## Crystals that contain selenium compared by minimum direct gaps

We calculate the minimum direct gaps of 13 crystals that contain selenium. We use PW91 and run the calculations in FLEUR. The table below shows the results. The geometries are those relaxed with PBEsol, not with the method used for the values. Mean atomic mass is a property of the formula. It is not an output of the calculations.

```
crystal        structure  minimum direct gap (eV)  mean atomic mass (u)
MgSe         zinc blende                     2.65                  51.6
MgSe           NiAs type                     2.46                  51.6
TaCu3Se2S2          Cmm2                     2.13                  74.2
MgZnSeS              R3m                     1.96                  50.2
BeCd2SeS2           Imm2                     1.63                  62.8
MgCd2SeS2           Imm2                     1.58                  65.4
Pb2TeSe            P-4m2                     0.76                 155.2
ZnCdTeSe            P3m1                     0.73                  96.1
Zn3Cd3Se5S          P3m1                     0.65                  80.0
Cd2SnPb2Se5          R3m                     0.38                 115.3
MgHgSe2             P3m1                     0.30                  95.7
GaAgSe2            I-42d                     0.30                  83.9
PbSe           rock salt                     0.26                 143.1
```

- The table shows a trend. The mean atomic mass is usually lower in crystals whose minimum direct gap is larger.
- An exception is Pb2TeSe against GaAgSe2. Its minimum direct gap is larger (0.76 eV against 0.30 eV), yet its mean atomic mass is higher (155.2 u against 83.9 u).
- MgSe (zinc blende) has the largest minimum direct gap in the table, at 2.65 eV. PbSe has the smallest, at 0.26 eV.